Gap between filled and empty levels and maximum shift of a host atom for a set of point defects in crystals that contain tungsten

The following table gives calculated values for 7 point defects in crystals that contain tungsten: the gap between filled and empty levels and maximum shift of a host atom, obtained with GFN1-xTB in tblite.

| crystal | crystal structure | defect | gap between filled and empty levels (eV) | max. shift of a host atom (Å) |
|---|---|---|---|---|
| WMoSe4 | P-6m2 | W-on-Mo antisite, cell of 24 atoms | 1.156 | 0.04 |
| WSeS | P3m1 | Se-on-S antisite (site 3 of 4), cell of 36 atoms | 1.030 | 0.04 |
| WMoS4 | P-6m2 | W interstitial, cell of 25 atoms | 0.000 | 2.85 |
| WMoSe2S2 | P-6m2 | F interstitial, cell of 25 atoms | 0.000 | 0.26 |
| W4SeS7 | Pm | Se-on-S antisite (site 5 of 7), cell of 24 atoms | 1.682 | 0.02 |
| W3MoS8 | P-6m2 | S vacancy (site 3 of 4), cell of 47 atoms | 0.224 | 0.07 |
| W2SeS3 | P3m1 | Cu interstitial, +1% biaxial strain in the (0001) plane, cell of 25 atoms | 0.000 | 0.35 |

As a tendency, a larger maximum shift of a host atom goes with a smaller gap between filled and empty levels. A few crystals may depart from it.